Calculated volume per atom, Fermi velocity, density of states near the Fermi level and density of crystals with the Heusler structure

The table below lists volume per atom, Fermi velocity, density of states near the Fermi level and density for 16 crystals with the Heusler structure, all calculated with vdW-DF-cx in SIESTA.

| crystal | volume per atom (Å³) | mean Fermi velocity (×10⁵ m/s) | DOS within 0.2 eV of the Fermi level (states/eV per atom) | density (g/cm³) |
|---|---|---|---|---|
| Li2CuP | 12.457 | 5.179 | 0.281 | 3.612 |
| Li2CuAs | 13.535 | 5.645 | 0.296 | 4.673 |
| Li2CuSb | 15.619 | 6.443 | 0.317 | 5.294 |
| Li2CuBi | 16.716 | 7.261 | 0.333 | 7.113 |
| TiMnCo2 | 11.974 | 2.795 | 0.489 | 7.651 |
| LiLuCu2 | 16.210 | 5.435 | 0.673 | 7.913 |
| TiFe2Sn | 13.453 | 1.512 | 0.273 | 8.587 |
| Li2AgAu | 15.034 | 10.012 | 0.261 | 8.801 |
| Ni2AgSn | 14.521 | 5.930 | 0.588 | 9.834 |
| LiIn2Pt | 17.884 | 11.264 | 0.239 | 10.020 |
| LiIn2Ir | 17.243 | 8.770 | 0.376 | 10.323 |
| LuNi2Sn | 15.918 | 3.903 | 0.654 | 10.720 |
| Zn2AgAu | 15.347 | 14.717 | 0.230 | 11.783 |
| InAuPd2 | 16.677 | 9.176 | 0.376 | 13.059 |
| MgIr2Ge | 14.356 | 3.078 | 0.317 | 13.920 |
| AuHgPd2 | 16.640 | 7.948 | 0.284 | 15.229 |

The Fermi velocity and the volume per atom mostly rise together in this table. Zn2AgAu runs against this tendency: its Fermi velocity of 14.717 ×10⁵ m/s is higher than that of Li2CuBi (7.261 ×10⁵ m/s), yet its volume per atom, 15.347 Å³, is smaller than the 16.716 Å³ of Li2CuBi.

Another exception is formed by Li2AgAu and LiLuCu2, since Li2AgAu combines the higher Fermi velocity (10.012 ×10⁵ m/s, versus 5.435 ×10⁵ m/s for LiLuCu2) with a volume per atom that is smaller (15.034 Å³, versus 16.210 Å³). Down one group of the periodic table, with only one element changed, the volume per atom rises at each step: Li2CuP 12.457 Å³, Li2CuAs 13.535 Å³, Li2CuSb 15.619 Å³, Li2CuBi 16.716 Å³.